Results for crystals that contain indium: density and volume per atom

Here we turn to 7 crystals that contain indium. Their density and volume per atom, as listed in the table, come from calculations with LDA performed in CP2K.

| crystal | density (g/cm³) | volume per atom (Å³) |
|---|---|---|
| AlInAsP (R3m) | 4.36 | 23.565 |
| GaInAsP (Pmn2_1) | 5.16 | 23.380 |
| Ga2InAs3 (Pm) | 5.53 | 23.974 |
| GaInTe2 (P-6m2) | 5.73 | 31.849 |
| InCuSe2 (P-4m2) | 5.90 | 23.649 |
| GaIn3N4 (Pc) | 6.89 | 14.162 |
| InBi (P4/nmm) | 9.30 | 28.897 |

At the upper end of the volume per atom values stands GaInTe2 with 31.849 Å³. The lower end is held by GaIn3N4, with 14.162 Å³. The volume per atom gives little indication of the density here. For any crystal, dividing the mean atomic mass by the volume per atom yields the density. If mass is taken in u and volume in Å³, the factor 1.6605 converts the quotient to g/cm³.